### Computed band gaps for crystals of two elements

Calculations with HSE06, carried out in the unnamed plane-wave code, provide the band gaps of the 10 crystals of two elements listed in the table below. Prior to these calculations, the crystal structures were relaxed with r2SCAN+D3(BJ). The mean atomic mass requires no calculation. It is obtained from the formula of each crystal.

\begin{tabular}{lrr}
\hline
crystal & mean atomic mass (u) & band gap (eV) \\
\hline
BiI (P6\_3/mmc) & 167.9 & 0.0 \\
BiI (zinc blende) & 167.9 & 0.0 \\
BiBr (C2/m) & 144.4 & 1.1 \\
InTe (P6\_3/mmc) & 121.2 & 1.0 \\
PtS2 (P6\_3/mmc) & 86.4 & 0.0 \\
PtS2 (CdI2 type) & 86.4 & 1.2 \\
NbBr5 (I4/m) & 82.1 & 1.9 \\
SnS2 (CdI2 type) & 60.9 & 2.3 \\
NbCl5 (I4/m) & 45.0 & 2.7 \\
NbF5 (I4/m) & 31.3 & 6.5 \\
\hline
\end{tabular}

- Crystals with a higher mean atomic mass tend to have a smaller band gap, although the relation is not strict.
- The tendency does not hold for BiBr and PtS2 (P6_3/mmc). The mean atomic mass is 144.4 u for BiBr and 86.4 u for PtS2 (P6_3/mmc), but the band gap of BiBr, 1.1 eV, is larger than the 0.0 eV of PtS2 (P6_3/mmc).
- The mean band gap is 3.7 eV for the 3 crystals that contain niobium and 0.8 eV for those that do not.